Results for crystals that contain magnesium: density, longitudinal speed of sound and elastic constant C33

For 14 crystals that contain magnesium, the density, longitudinal speed of sound and elastic constant C33 were computed at the PET-OMat-S level with UPET 0.3.1. The table gives the results.

| crystal | structure | density (g/cm³) | longitudinal speed of sound (km/s) | C33 (GPa) |
|---|---|---|---|---|
| MgHgTeSe | P3m1 | 5.61 | 3.15 | 60.2 |
| Mg2Hg2TeSe3 | R3m | 5.53 | 3.22 | 67.2 |
| BaSrMg4 | P6_3mc | 2.75 | 3.51 | 39.7 |
| Mg2Cd4Te3S3 | P3m1 | 4.50 | 3.67 | 71.1 |
| Mg2GaCuSe4 | I-42m | 4.18 | 4.37 | 72.1 |
| MgZn2HgS4 | P3m1 | 4.45 | 4.49 | 111.2 |
| MgZn2Se2S | I-4m2 | 4.07 | 4.61 | 77.9 |
| Mg2SnS3 | P-3m1 | 3.59 | 5.70 | 120.6 |
| Mg2WGeO6 | R3 | 5.74 | 5.86 | 204.4 |
| Mg5Co9P7 | P-6 | 5.47 | 6.58 | 206.5 |
| Mg4CdO5 | I-4m2 | 3.66 | 6.70 | 139.4 |
| CaMg2P2 | P-3m1 | 2.30 | 6.93 | 94.3 |
| Mg4TiSiO8 | P3m1 | 3.18 | 7.36 | 299.7 |
| MgO | wurtzite | 2.74 | 7.94 | 126.5 |

The elastic constant C33 and the longitudinal speed of sound tend to move together. Where the elastic constant C33 is higher, the longitudinal speed of sound is mostly higher too. An exception appears between Mg2WGeO6 (elastic constant C33 204.4 GPa, longitudinal speed of sound 5.86 km/s) and CaMg2P2 (elastic constant C33 94.3 GPa, longitudinal speed of sound 6.93 km/s). The elastic constant C33 is higher for Mg2WGeO6, but its longitudinal speed of sound is lower. The longitudinal speed of sound spans from 3.15 km/s for MgHgTeSe to 7.94 km/s for MgO. The 3 crystals that contain tellurium have a mean longitudinal speed of sound of 3.35 km/s, the others one of 5.82 km/s.